Results for point defects in crystals that contain rubidium: maximum atomic spin moment, gap between filled and empty levels, distance to the site's neighbours and change in volume per atom

Calculations with PBEsol in GPAW provided the maximum atomic spin moment, gap between filled and empty levels, distance to the site's neighbours and change in volume per atom of 8 point defects in crystals that contain rubidium, which are listed in the table below.

| crystal | crystal structure | defect | max. spin moment of an atom (μB) | gap between filled and empty levels (eV) | mean distance to neighbours (Å) | change in volume (%) |
|---|---|---|---|---|---|---|
| RbMnF3 | cubic perovskite | Cr-doped, cell of 40 atoms | 4.38 | 0.11 | 2.085 | -0.119 |
| RbVF3 | cubic perovskite | W-doped, cell of 40 atoms | 2.55 | 0.00 | 2.106 | 1.565 |
| RbKTiCl6 | F-43m | V-doped, cell of 36 atoms | 0.97 | 0.00 | 2.303 | -0.543 |
| Rb2TeSe4 | C2/m | 25% Nb | 0.65 | 0.28 | 2.485 | 3.493 |
| Rb2GeS3 | C2/m | 16.7% Br | 0.16 | 0.07 | 2.903 | 4.651 |
| Rb2GeSe3 | C2/m | 5.56% I | 0.13 | 0.20 | 2.963 | 2.286 |
| RbBr | rock salt | 6.25% S | 0.43 | 0.00 | 3.390 | -0.409 |
| Rb2IBr | P4/mmm | Se-doped, cell of 32 atoms | 0.34 | 0.00 | 3.460 | -1.147 |

The change in volume per atom and the gap between filled and empty levels tend to rise together: where the change in volume per atom is larger, the gap between filled and empty levels is mostly larger too. The trend does not hold for Rb2GeS3 with 16.7% Br and Rb2GeSe3 with 5.56% I. Although the change in volume per atom of Rb2GeS3 with 16.7% Br is larger, at 4.651 % compared with 2.286 %, its gap between filled and empty levels is smaller: 0.07 eV against 0.20 eV.